# Results for films that contain sodium: minimum direct gap, ionisation energy and electron affinity

The table lists 12 films that contain sodium with their minimum direct gap, ionisation energy and electron affinity, all calculated with PBE+D3(BJ) in VASP. These values rest on structures relaxed earlier with PBEsol.

| crystal | crystal structure | film | minimum direct gap (eV) | ionisation energy (eV) | electron affinity (eV) |
|---|---|---|---|---|---|
| Na2BrCl(110) | P4/mmm | 11.5 Å | 4.669 | 6.6 | 1.889 |
| NaI(110) | – | 11 Å, Na at the surface | 3.190 | 5.5 | 2.347 |
| NaLiAl2Se4(110) | C222_1 | 13.2 Å | 2.445 | 5.5 | 3.016 |
| Na3PS4(001) | I-43m | 13.8 Å | 2.436 | 5.8 | 3.317 |
| Na3Ag2Cl5(010) | Immm | 11.0 Å | 2.160 | 5.1 | 2.977 |
| KNaLi2Te2(110) | Pmma | 9.3 Å | 2.059 | 4.2 | 2.189 |
| Na3Ag2I5(110) | – | 11 Å, Ag at the surface | 1.810 | 6.2 | 4.406 |
| NaBiS2(11-20) | R-3m | 16.1 Å | 1.563 | 4.8 | 3.239 |
| Na3AlP2(001) | Ibam | 9.0 Å | 1.320 | 4.0 | 2.911 |
| Na3LiS4(11-20) | P-6m2 | 10.8 Å | 1.218 | 4.2 | 3.026 |
| NaZnP(100) | P4/nmm | 6.0 Å | 0.466 | 3.8 | 3.359 |
| NaZnAs(100) | P4/nmm | 10.3 Å | 0.198 | 3.7 | 3.465 |

Crystals with a larger minimum direct gap mostly have a higher ionisation energy as well, though not in every case. NaI(110) and Na3Ag2I5(110) go the other way. Although the minimum direct gap of NaI(110) is larger (3.190 eV versus 1.810 eV), its ionisation energy of 5.5 eV is lower than the 6.2 eV found for Na3Ag2I5(110). The ionisation energy is highest for Na2BrCl(110) (6.6 eV) and lowest for NaZnAs(100) (3.7 eV).